Table of maximum zone-centre phonon frequency without LO shift, formation energy and shear modulus for crystals of space group P2_1/c

Using PBEsol as implemented in VASP, the maximum zone-centre phonon frequency without LO shift, formation energy and shear modulus of 8 crystals of space group P2_1/c were calculated. The results are shown below.

```
crystal	max. phonon at Γ, no LO shift (cm⁻¹)	formation energy (eV/atom)	shear modulus (GPa)
LiLa2TaO6	726.13	-3.229	55.6
PdPtTe4	162.05	-0.312	28.1
BaSnO2	580.57	-2.076	26.2
HfSe2	243.10	-1.222	34.9
RbTlBr4	176.24	-1.033	5.0
HfS2	403.66	-1.553	44.4
ZrO2	738.05	-3.570	90.6
TiO2	778.27	-3.140	102.5
```

- Crystals with a higher maximum zone-centre phonon frequency without LO shift mostly have a lower formation energy.
- Not every pair follows the pattern. For TiO2 and LiLa2TaO6, the maximum zone-centre phonon frequencies without LO shift are 778.27 cm⁻¹ and 726.13 cm⁻¹, so TiO2 has the higher maximum zone-centre phonon frequency without LO shift, yet the formation energies are -3.140 eV/atom and -3.229 eV/atom, and the formation energy of TiO2 is the higher one.
- Averaged over the 4 crystals that contain oxygen, the formation energy is -3.004 eV/atom, compared with -1.030 eV/atom for the rest.